### Crystals that contain sodium: mean nearest-neighbour distance, formation energy and band gap

Calculated values of mean nearest-neighbour distance, formation energy and band gap for 9 crystals that contain sodium follow. Method: MS2. Program: VASP.

```json
[
  {"crystal": "NaNdMgHg (F-43m)", "mean nearest-neighbour distance (Å)": 3.26, "formation energy (eV/atom)": -0.08, "band gap (eV)": 0.0},
  {"crystal": "K2NaSb (P6_3mc)", "mean nearest-neighbour distance (Å)": 3.30, "formation energy (eV/atom)": -0.38, "band gap (eV)": 0.7},
  {"crystal": "K5NaSb2 (P3m1)", "mean nearest-neighbour distance (Å)": 3.40, "formation energy (eV/atom)": -0.40, "band gap (eV)": 0.7},
  {"crystal": "Na3Sb (P6_3/mmc)", "mean nearest-neighbour distance (Å)": 3.08, "formation energy (eV/atom)": -0.45, "band gap (eV)": 0.9},
  {"crystal": "NaNbO3 (cubic perovskite)", "mean nearest-neighbour distance (Å)": 2.16, "formation energy (eV/atom)": -2.48, "band gap (eV)": 1.8},
  {"crystal": "K3NaW2O6 (P-3)", "mean nearest-neighbour distance (Å)": 2.10, "formation energy (eV/atom)": -1.77, "band gap (eV)": 2.2},
  {"crystal": "KNaNiF6 (F-43m)", "mean nearest-neighbour distance (Å)": 2.00, "formation energy (eV/atom)": -2.24, "band gap (eV)": 2.8},
  {"crystal": "K3NaTe2O6 (P-3)", "mean nearest-neighbour distance (Å)": 2.15, "formation energy (eV/atom)": -1.62, "band gap (eV)": 3.7},
  {"crystal": "CsRbNa2Be2F8 (P3)", "mean nearest-neighbour distance (Å)": 1.84, "formation energy (eV/atom)": -3.03, "band gap (eV)": 6.8}
]
```

K5NaSb2 has the largest mean nearest-neighbour distance in the table (3.40 Å), CsRbNa2Be2F8 the smallest mean nearest-neighbour distance (1.84 Å). Crystals with a larger band gap mostly have a smaller mean nearest-neighbour distance. The tendency fails for K5NaSb2 compared with NaNdMgHg: band gap 0.7 eV against 0.0 eV, yet mean nearest-neighbour distance 3.40 Å against 3.26 Å, so its mean nearest-neighbour distance is larger despite its larger band gap.